On the volume per atom and formation energy of crystals of space group Cmmm that contain oxygen

For 10 crystals of space group Cmmm that contain oxygen, volume per atom and formation energy were calculated with SevenNet-0 in SevenNet 0.13.0 and are tabulated below.

```
crystal,volume per atom (Å³),formation energy (eV/atom)
Pb2Br2O,28.18,-0.9424
LaTaO4,15.13,-3.1013
BaSrHf2O6,14.47,-3.4107
Ta2O5,14.15,-2.8875
YTaO4,13.70,-3.1841
Sn3PbO8,13.09,-1.4615
HfSn3O8,12.65,-2.1482
ScTaO4,12.25,-3.2007
MgTa2O6,11.79,-2.8597
Zn2GeO4,10.92,-1.4824
```

Pb2Br2O shows the highest formation energy here (-0.9424 eV/atom), while BaSrHf2O6 shows the lowest (-3.4107 eV/atom). The volume per atom and the formation energy show no clear relation in this table.